Using the chgnet package at the CHGNet 0.3.0 level, we calculated the density and mean nearest-neighbour distance of 10 crystals that contain silicon. The values are listed below. Note the mean atomic mass column: it comes straight from the formula rather than from the calculations.

```
crystal    structure  mean atomic mass (u)  density (g/cm³)  mean nearest-neighbour distance (Å)
Hf2WSiO8          P2                    58             8.61                                 1.92
In2Si2O7        C2/m                    36             4.85                                 1.73
Ni4SiGeO8      F-43m                    33             5.52                                 1.83
Ti3Si         P4_2/n                    43             4.36                                 2.57
Si3SnO8         Pmmm                    28             5.01                                 1.81
SiO2        P4_12_12                    20             2.14                                 1.62
InSi           I-4m2                    71             5.51                                 2.84
TbRhSi3         I4mm                    69             6.73                                 2.49
SiGeO4            C2                    27             2.70                                 1.67
SiGe2SnO8        P-1                    35             5.85                                 1.86
```

At the top of the range for mean nearest-neighbour distance is InSi, with 2.84 Å. At the bottom is SiO2, with 1.62 Å. As the mean nearest-neighbour distance becomes larger, the mean atomic mass mostly becomes higher too, with some exceptions. The trend does not hold everywhere. Compare Ni4SiGeO8 and In2Si2O7, with a mean nearest-neighbour distance of 1.83 Å and 1.73 Å respectively. Although Ni4SiGeO8 has the larger mean nearest-neighbour distance, its mean atomic mass of 33 u is lower than the 36 u found for In2Si2O7.